Mean nearest-neighbour distance, elastic constant C12 and elastic constant C33 of crystals of space group P4/mmm

Using LDA in Quantum ESPRESSO, the mean nearest-neighbour distance, elastic constant C12 and elastic constant C33 were calculated for 12 crystals of space group P4/mmm, and the results are tabulated below. Calculations of this kind do not show whether all of these crystals can be made, and some exist only on paper.

```
crystal,mean nearest-neighbour distance (Å),C12 (GPa),C33 (GPa)
Nb2CN,2.19,298.85,742.8
Hf2CN,2.26,189.90,634.0
Ta2PtW,2.76,184.02,349.6
Zr2CN,2.29,177.34,571.5
ZrGe2SnO6,2.16,176.02,345.8
Ti2PtW,2.68,172.18,328.3
BaGaO2F,2.13,137.87,225.9
BaScO2F,2.22,93.06,275.3
InAgO,2.24,90.48,216.2
ScAlN2,2.13,70.97,424.8
Li5InTeN2,2.11,32.42,150.1
Li5GaTeN2,2.06,17.36,164.3
```

The elastic constant C33 and the elastic constant C12 broadly move together: crystals with a higher elastic constant C33 generally have a higher elastic constant C12. ScAlN2 and Ti2PtW run against this: ScAlN2 has the higher elastic constant C33 (424.8 GPa against 328.3 GPa), yet its elastic constant C12 is lower, 70.97 GPa against 172.18 GPa. The highest elastic constant C12 belongs to Nb2CN and the lowest elastic constant C12 to Li5GaTeN2.